The values below are distance to the site's neighbours, maximum gap near the Fermi level and change in volume per atom of 9 point defects in crystals that contain arsenic, computed with r2SCAN as implemented in VASP.

<table>
<tr><th>crystal</th><th>crystal structure</th><th>defect</th><th>mean distance to neighbours (Å)</th><th>max. gap near the Fermi level (eV)</th><th>change in volume (%)</th></tr>
<tr><td>Al2Ga2Sb3As</td><td>Pm</td><td>12.5% Pb</td><td>2.90</td><td>0.33</td><td>2.12</td></tr>
<tr><td>AlGa2Sb2As</td><td>Cmc2_1</td><td>25% Te</td><td>2.75</td><td>0.35</td><td>1.76</td></tr>
<tr><td>Ga3InAs2P2</td><td>R3m</td><td>Se-doped, cell of 32 atoms</td><td>2.64</td><td>0.37</td><td>2.14</td></tr>
<tr><td>MgSiAs2</td><td>I-42d</td><td>Ge-doped, cell of 32 atoms</td><td>2.53</td><td>0.74</td><td>0.47</td></tr>
<tr><td>Al2AsP</td><td>R3m</td><td>Ge-doped, cell of 28 atoms</td><td>2.49</td><td>1.38</td><td>0.73</td></tr>
<tr><td>PtAs2</td><td>Pa-3</td><td>Ir-doped, cell of 24 atoms</td><td>2.47</td><td>0.39</td><td>-0.30</td></tr>
<tr><td>AlIn5As4P2</td><td>Pmm2</td><td>Si-doped, cell of 24 atoms</td><td>2.39</td><td>0.45</td><td>-1.33</td></tr>
<tr><td>BAs</td><td>zinc blende</td><td>12.5% Te</td><td>2.22</td><td>1.31</td><td>3.94</td></tr>
<tr><td>Cs2Al2As2O7</td><td>Imm2</td><td>F-doped, cell of 26 atoms</td><td>1.82</td><td>3.69</td><td>0.44</td></tr>
</table>

The maximum gap near the Fermi level ranges from 0.33 eV for Al2Ga2Sb3As with 12.5% Pb to 3.69 eV for F-doped Cs2Al2As2O7. The maximum gap near the Fermi level generally runs against the distance to the site's neighbours: a larger distance to the site's neighbours mostly comes with a smaller maximum gap near the Fermi level. Against this tendency, Ge-doped MgSiAs2 combines a larger distance to the site's neighbours than Ir-doped PtAs2 (2.53 Å against 2.47 Å) with a maximum gap near the Fermi level that is larger (0.74 eV against 0.39 eV). A mean maximum gap near the Fermi level of 0.35 eV holds for the 3 crystals that contain gallium, and a mean of 1.33 eV for all others.